Calculated density and mean nearest-neighbour distance for crystals that contain zirconium

Using UPET 0.3.1 with PET-MAD-S 1.6, we computed the density and mean nearest-neighbour distance of 16 crystals that contain zirconium. The results are listed in the table. No calculation was needed for the mean atomic mass, as it was obtained from the formula of each crystal.

```
crystal              density (g/cm³)  mean atomic mass (u)  mean nearest-neighbour distance (Å)
BaSrZr2S6 (P-6m2)               3.96                 59.98                                2.729
Mg2ZrO4 (Imma)                  4.09                 29.12                                2.038
Ba2ZrHfS6 (P-3m1)               4.78                 73.67                                2.723
Sr3ZrTi2O9 (P4/mmm)             5.16                 39.59                                2.127
SrZrO3 (Imma)                   5.42                 45.37                                2.177
ZrTiNbN3 (P3m1)                 7.01                 45.67                                2.189
ZrWSi4 (F222)                   7.28                 64.57                                2.582
ZrTe (WC type)                  7.45                109.41                                2.932
Zr4GeSb7 (Pm)                   7.57                107.49                                2.943
ZrNb2N3 (P-3m1)                 7.82                 53.18                                2.227
ZrMoN2 (C2/m)                   7.87                 53.80                                2.192
ZrHfC2 (I4_1/amd)               9.51                 73.43                                2.331
ZrPtGe (P-43m)                  9.63                119.64                                2.701
ZrTaNbN3 (Imm2)                 9.97                 67.85                                2.201
ZrHf3N4 (Pm-3m)                12.05                 85.34                                2.274
ZrTa5Au2 (P-4m2)               15.90                173.74                                2.696
```

The mean nearest-neighbour distance ranged from 2.038 Å for Mg2ZrO4 to 2.943 Å for Zr4GeSb7. When the crystals were compared, those with a higher mean atomic mass mostly also had a larger mean nearest-neighbour distance. An exception to this was ZrHf3N4: its mean atomic mass (85.34 u) was higher than that of BaSrZr2S6 (59.98 u), but its mean nearest-neighbour distance (2.274 Å) was smaller than that of BaSrZr2S6 (2.729 Å). ZrTa5Au2 and Zr4GeSb7 likewise went against the tendency. In our results ZrTa5Au2 showed the higher mean atomic mass (173.74 u versus 107.49 u) together with a smaller mean nearest-neighbour distance (2.696 Å versus 2.943 Å).